## Calculated distance to the site's neighbours, change in volume per atom and substitution energy for point defects in crystals that contain lithium

The table lists 13 point defects in crystals that contain lithium with their distance to the site's neighbours, change in volume per atom and substitution energy, calculated with PET-OMat-S+D3(BJ) in UPET.

\begin{tabular}{lrrrrr}
\hline
crystal & crystal structure & defect & mean distance to neighbours (Å) & change in volume (\%) & substitution energy (eV) \\
\hline
Li2SiO3 & Cmc2\_1 & Ge-doped, cell of 36 atoms & 1.7729 & 1.490 & 3.5 \\
LiAlO2 & P4\_12\_12 & Mg-doped, cell of 32 atoms & 1.9878 & 2.278 & 1.3 \\
Li7TaO6 & R3 & Zn-doped, cell of 28 atoms & 2.0077 & 2.842 & 3.8 \\
RbLi2H3 & P-3m1 & Mg-doped, cell of 24 atoms & 2.0410 & -0.185 & 0.6 \\
KLiNb2O6 & C2 & Zr-doped, cell of 30 atoms & 2.0900 & 0.356 & -0.5 \\
CaLi3MnN3 & R-3 & Cu-doped, cell of 32 atoms & 2.1885 & 0.019 & 3.6 \\
Li2AlInS4 & I-4 & Ga-doped, cell of 32 atoms & 2.2979 & -1.616 & -0.3 \\
Li2AlInSe4 & I-4 & Ga-doped, cell of 32 atoms & 2.4245 & 0.186 & 0.7 \\
LiTaO3 & R3c & Hg-doped, cell of 40 atoms & 2.4452 & 3.503 & 5.2 \\
Li3PSeS3 & Cm & Br-doped, cell of 64 atoms & 2.5505 & 0.174 & -0.4 \\
LiZnP & half-Heusler & Pb-doped, cell of 48 atoms & 2.7003 & 4.365 & 4.3 \\
KLiTaNbO6 & R3 & Sr-doped, cell of 40 atoms & 2.7742 & 0.044 & -2.4 \\
CaLiSb & P4/nmm & Se-doped, +1\% biaxial strain in the (001) plane, cell of 24 atoms & 3.0305 & -0.528 & -0.7 \\
\hline
\end{tabular}

Among these crystals, Ga-doped Li2AlInS4 has the smallest change in volume per atom, -1.616 %, while that of Pb-doped LiZnP is largest, 4.365 %. A higher substitution energy tends to go with a larger change in volume per atom in this table. For Cu-doped CaLi3MnN3 and Zr-doped KLiNb2O6, the substitution energy is 3.6 eV and -0.5 eV, and the change in volume per atom is 0.019 % and 0.356 %. Here the crystal with the higher substitution energy has the smaller change in volume per atom, against the tendency.

All defects here carry no charge. Their energies assume that atoms are exchanged with the pure elements.